**Selected films with (001) faces that contain germanium: calculated mean nearest-neighbour distance, work function and density of states near the Fermi level**

Values of mean nearest-neighbour distance, work function and density of states near the Fermi level are given for 8 films with (001) faces that contain germanium. They were obtained from PBE calculations run in GPAW.

| crystal | crystal structure | film | mean nearest-neighbour distance (Å) | work function (eV) | DOS within 0.2 eV of the Fermi level (states/eV per atom) |
|---|---|---|---|---|---|
| TiSiGe(001) | P2/c | 12.1 Å | 2.552 | 4.65 | 0.593 |
| Ta2NbGe6(001) | C222 | 20.4 Å | 2.641 | 4.37 | 0.566 |
| MnGe(001) | P2_13 | 9.5 Å | 2.452 | 4.36 | 0.693 |
| V2WGe6(001) | C222 | 6.6 Å | 2.568 | 4.35 | 1.200 |
| Ta3Si5Ge(001) | – | 13 Å, Si at the surface | 2.576 | 4.25 | 0.632 |
| Ge3Sn4(001) | C2/m | 18.5 Å | 2.868 | 4.15 | 0.492 |
| ZrGe(001) | Pnma | 10.8 Å | 2.725 | 3.81 | 0.526 |
| TiGe2(001) | Fddd | 4.4 Å | 2.599 | 3.80 | 0.623 |

Extremes of mean nearest-neighbour distance: maximum 2.868 Å (Ge3Sn4(001)), minimum 2.452 Å (MnGe(001)). A larger mean nearest-neighbour distance mostly goes with a lower density of states near the Fermi level in these crystals. A deviation: Ta3Si5Ge(001) has mean nearest-neighbour distance 2.576 Å and density of states near the Fermi level 0.632 states/eV per atom, while TiSiGe(001) has mean nearest-neighbour distance 2.552 Å and density of states near the Fermi level 0.593 states/eV per atom. Although the mean nearest-neighbour distance of Ta3Si5Ge(001) is larger, its density of states near the Fermi level is higher. Pair with matching mean nearest-neighbour distance but differing density of states near the Fermi level: TiSiGe(001) (2.552 Å, 0.593 states/eV per atom) and V2WGe6(001) (2.568 Å, 1.200 states/eV per atom).